## Computed maximum shift of a host atom and outward shift of the neighbours for point defects in crystals that contain sulfur

This memo covers 7 point defects in crystals that contain sulfur. Their maximum shift of a host atom and outward shift of the neighbours come from SevenNet-0+D3(BJ) calculations run in SevenNet 0.13.0 and are given in the table that follows.

| crystal | crystal structure | defect | max. shift of a host atom (Å) | mean outward shift of neighbours (Å) |
|---|---|---|---|---|
| ZrS2 | CdI2 type | Zr vacancy, cell of 26 atoms | 0.93 | 0.1 |
| Zn4CdS5 | R3m | Zn vacancy (site 1 of 4), cell of 29 atoms | 0.27 | −0.1 |
| Zr2Sn2Se3S5 | Cm | Se-on-Sn antisite (next to 5 S and 1 Se), cell of 24 atoms | 0.22 | 0.0 |
| ZnIn2S4 | spinel | In-on-Zn antisite, cell of 28 atoms | 0.12 | 0.1 |
| W2Mo2TeS7 | P3m1 | Mo vacancy (next to 3 S and 3 Te), cell of 35 atoms | 0.09 | −0.1 |
| W2Mo2Se3S5 | Pm | Se-on-Mo antisite (next to 5 S and 1 Se), cell of 24 atoms | 0.08 | 0.1 |
| Sn2Se3S | P3m1 | S-on-Se antisite (site 1 of 3), cell of 24 atoms | 0.05 | 0.0 |

Of the crystals listed, the Zr vacancy in ZrS2 has the largest maximum shift of a host atom (0.93 Å) and the S-on-Se antisite in Sn2Se3S has the smallest maximum shift of a host atom (0.05 Å). No clear trend links maximum shift of a host atom to outward shift of the neighbours in this set of crystals.